## Table of change in volume per atom and distance to the site's neighbours for point defects in crystals that contain tin

For 13 point defects in crystals that contain tin, the change in volume per atom and distance to the site's neighbours were calculated with PET-OMat-S+D3(BJ) in UPET and are given in the table.

```
crystal     crystal structure                                                               defect  change in volume (%)  mean distance to neighbours (Å)
Sn5Se3S7                 P3m1                                                             4.76% As                  -0.2                           2.7006
SnS2                    Fd-3m                                           Ru-doped, cell of 24 atoms                  -1.2                           2.3832
SnSiO4                    I-4                                                              12.5% F                   6.7                           1.6412
TiSn2Se2S4               P3m1                                                               25% Al                  -2.9                           2.5370
PtSnSe2S2                P2/m                                           Rh-doped, cell of 24 atoms                  -1.5                           2.4604
Sr2ZrSnO6                I4/m                                           Bi-doped, cell of 30 atoms                  -0.1                           2.6957
Cd2SnO4                  Pbam                                           In-doped, cell of 28 atoms                   0.2                           2.2624
Zr2Sn2SeS7               P3m1                                                             14.3% Br                   1.3                           2.7897
SiGe2Sn3N8                 Pm                                                              6.25% C                   0.5                           1.9192
Sn3Se4S2                 P3m1                                           Hf-doped, cell of 36 atoms                  -0.1                           2.6812
TiSnS4                  P-3m1  N-doped, −0.8% biaxial strain in the (0001) plane, cell of 24 atoms                  -1.4                           1.9489
TiSn2Se5S                P3m1                                           Sb-doped, cell of 36 atoms                   0.5                           2.9472
ZrSn2SeS5                P3m1                                            P-doped, cell of 36 atoms                  -0.4                           2.5915
```

The largest change in volume per atom in the table belongs to SnSiO4 with 12.5% F (6.7 %), the smallest to TiSn2Se2S4 with 25% Al (-2.9 %). Here distance to the site's neighbours and change in volume per atom vary without a clear connection. The 3 crystals that contain oxygen have a mean change in volume per atom of 2.3 %, the others one of -0.5 %.